## Computed density of states near the Fermi level and formation energy across crystals of space group Cmmm

The table lists density of states near the Fermi level and formation energy for 8 crystals of space group Cmmm. All values were calculated with TPSS in VASP.

| crystal | DOS within 0.2 eV of the Fermi level (states/eV per atom) | formation energy (eV/atom) |
|---|---|---|
| AgMo | 0.7 | 0.4997 |
| NbSi | 0.5 | −0.3682 |
| Ga3Ni5 | 0.5 | −0.4272 |
| Ni5Si3 | 0.4 | −0.5402 |
| HfSi | 0.4 | −0.5068 |
| NaLiTa2Se6 | 0.2 | −0.6991 |
| InWO4 | 0.2 | −1.7655 |
| NaLiTa2S6 | 0.2 | −0.8942 |

At the top of the range is AgMo, with the highest formation energy: 0.4997 eV/atom. At the bottom is InWO4, with −1.7655 eV/atom. As a rule, a higher density of states near the Fermi level goes with a higher formation energy. Some crystals may not follow it.